## Calculated surface energy and mean nearest-neighbour distance for films with (11-20) faces that contain nitrogen

This page lists the surface energy and mean nearest-neighbour distance of 10 films with (11-20) faces that contain nitrogen. I calculated all values with PET-MAD-S 1.6 in UPET.

| crystal | crystal structure | film | surface energy (J/m²) | mean nearest-neighbour distance (Å) |
|---|---|---|---|---|
| AlGaAsN(11-20) | P3m1 | 7.2 Å | 0.172 | 1.994 |
| B4PN3(11-20) | P3m1 | 6.7 Å | 0.477 | 1.560 |
| Ga2PN(11-20) | R3m | 7.0 Å | 0.582 | 2.007 |
| ZrZnN2(11-20) | P3m1 | 6.5 Å | 1.570 | 1.940 |
| ZrMoN2(11-20) | P-6m2 | 8.9 Å | 1.730 | 2.112 |
| GaInN2(11-20) | R-3m | 4.7 Å | 1.901 | 2.127 |
| AlN(11-20) | P6_3/mmc | 9.9 Å | 2.267 | 1.886 |
| TaWN2(11-20) | P-6m2 | 5.8 Å | 2.366 | 2.084 |
| Hf3N2(11-20) | R-3m | 6.4 Å | 2.570 | 2.155 |
| Zr2Hf2C3N(11-20) | R-3m | 6.5 Å | 3.366 | 2.148 |

The largest mean nearest-neighbour distance in the table belongs to Hf3N2(11-20) (2.155 Å), the smallest to B4PN3(11-20) (1.560 Å). Crystals with a higher surface energy mostly have a larger mean nearest-neighbour distance as well, though not in every case. One exception is AlN(11-20): its surface energy is higher than that of Ga2PN(11-20) (2.267 J/m² against 0.582 J/m²), yet its mean nearest-neighbour distance is smaller (1.886 Å against 2.007 Å).